What follows are 13 crystals of three elements with their density, volume per atom and maximum atomic spin moment. Every value comes from our own PBEsol calculations in VASP 6.6.1.

| crystal | structure | density (g/cm³) | volume per atom (Å³) | max. spin moment of an atom (μB) |
|---|---|---|---|---|
| LaGdC12 | Fm-3m | 5.7 | 9.13 | 6.58 |
| MnGaRh2 | Heusler | 10.3 | 13.30 | 3.37 |
| Fe7Co4Ni3 | P4mm | 8.7 | 10.97 | 2.71 |
| CoSnO3 | R-3 | 6.7 | 11.22 | 2.52 |
| MnNiO3 | R-3 | 5.9 | 9.02 | 2.45 |
| MnRu3Ge4 | R3 | 9.7 | 13.85 | 2.42 |
| Cr3Fe3Sn2 | P-6m2 | 8.6 | 13.55 | 2.07 |
| Co2NiPt | Cmmm | 13.1 | 11.77 | 1.69 |
| BaNiF4 | Cmc2_1 | 5.3 | 14.26 | 1.68 |
| Co2NiAg | P3m1 | 9.8 | 12.09 | 1.67 |
| ZnNi4O5 | Immm | 7.0 | 8.98 | 1.36 |
| Zr2VC | P6_3/mmc | 6.4 | 15.93 | 1.07 |
| VCo2Si | Heusler | 7.4 | 10.98 | 0.95 |

The maximum atomic spin moment ranges from 0.95 μB for VCo2Si up to 6.58 μB for LaGdC12. As far as this table goes, the maximum atomic spin moment and the volume per atom are not related in any obvious way. For MnNiO3 the maximum atomic spin moment is 2.45 μB and the volume per atom is 9.02 Å³. For MnRu3Ge4 the maximum atomic spin moment is almost the same, 2.42 μB, but the volume per atom is 13.85 Å³.